## Films with (110) faces, ionisation energy, electron affinity and minimum direct gap from calculation

The table lists the calculated ionisation energy, electron affinity and minimum direct gap of 10 films with (110) faces, obtained with PBE0@PBE in GPAW. All structures are those obtained by prior relaxation with PBE.

```
crystal       crystal structure             film  ionisation energy (eV)  electron affinity (eV)  minimum direct gap (eV)
Cs2GeF6(110)              Fm-3m            9.7 Å                   10.31                   1.450                     8.86
Al2O3(110)                 C2/m            5.7 Å                    8.89                   2.497                     6.46
BN(110)             zinc blende           12.8 Å                    7.97                   3.296                     5.28
ZnO(110)            zinc blende            8.2 Å                    7.87                   4.316                     3.56
Mg2SO(110)               P4/mmm           19.4 Å                    6.97                   1.875                     5.10
TlI(110)              rock salt           12.6 Å                    6.19                   2.707                     3.50
AlAs(110)           zinc blende            6.1 Å                    6.13                   4.554                     1.91
SiGe(110)           zinc blende  7.9 Å, H-capped                    5.33                   2.726                     2.61
SrS(110)              rock salt            6.4 Å                    4.83                   1.810                     3.02
Ca3BN3(110)              P4/mmm           12.6 Å                    3.88                   1.475                     2.42
```

- The largest minimum direct gap, 8.86 eV, belongs to Cs2GeF6(110), the smallest, 1.91 eV, to AlAs(110).
- The minimum direct gap broadly follows the ionisation energy: crystals whose ionisation energy is higher mostly have a larger minimum direct gap.
- The tendency does not hold for AlAs(110) and SrS(110): the ionisation energy of AlAs(110) is higher (6.13 eV against 4.83 eV), while its minimum direct gap is smaller (1.91 eV against 3.02 eV).